## Ionisation energy and electron affinity of films that contain gallium

For 15 films that contain gallium, ionisation energy and electron affinity were calculated with r2SCAN using GPAW. The results are tabulated below. Structural relaxation preceded these calculations and was done with PBEsol.

| crystal | crystal structure | film | ionisation energy (eV) | electron affinity (eV) |
|---|---|---|---|---|
| Al2GaP3(100) | I-4m2 | 3.9 Å | 6.15 | 3.64 |
| GaInAsP(11-20) | P3m1 | 8.1 Å | 5.45 | 3.72 |
| GaP(110) | zinc blende | 3.8 Å | 5.85 | 3.70 |
| GaRu2Bi(001) | P2_1 | 5.1 Å | 4.13 | 4.10 |
| GaIn2As3(100) | I-4m2 | 6.3 Å | 5.08 | 4.59 |
| GaBi(110) | – | 9 Å, Bi at the surface | 4.20 | 3.92 |
| GaAlAs2(11-20) | P3m1 | 10.0 Å | 5.56 | 3.93 |
| AlGa2As2P(100) | I-4m2 | 7.9 Å | 5.48 | 4.10 |
| AlGa2P3(100) | I-4m2 | 5.8 Å | 5.76 | 5.08 |
| Cs2Ga2Br3Cl3(110) | Fmm2 | 11.3 Å | 5.70 | 4.62 |
| Al2GaAsP2(11-20) | P3m1 | 7.8 Å | 5.76 | 4.23 |
| AlGaS3(100) | C2/m | 15.1 Å | 6.63 | 5.27 |
| NaLiGa2Te4(100) | I-4 | 6.8 Å | 5.31 | 3.71 |
| Al2GaIn2P5(010) | Cm | 6.0 Å | 5.69 | 4.86 |
| AlGa2AsP2(100) | I-4m2 | 5.9 Å | 5.53 | 5.02 |

The highest ionisation energy is found for AlGaS3(100) and the lowest ionisation energy for GaRu2Bi(001), at 6.63 eV and 4.13 eV. There is no evident relation between the electron affinity and the ionisation energy among the crystals listed. Of the crystals listed, 8 contain aluminium. Their mean ionisation energy is 5.82 eV, compared with 5.10 eV for the others. With almost equal electron affinity, 3.92 eV for GaBi(110) and 3.93 eV for GaAlAs2(11-20), the two differ clearly in ionisation energy: 4.20 eV against 5.56 eV.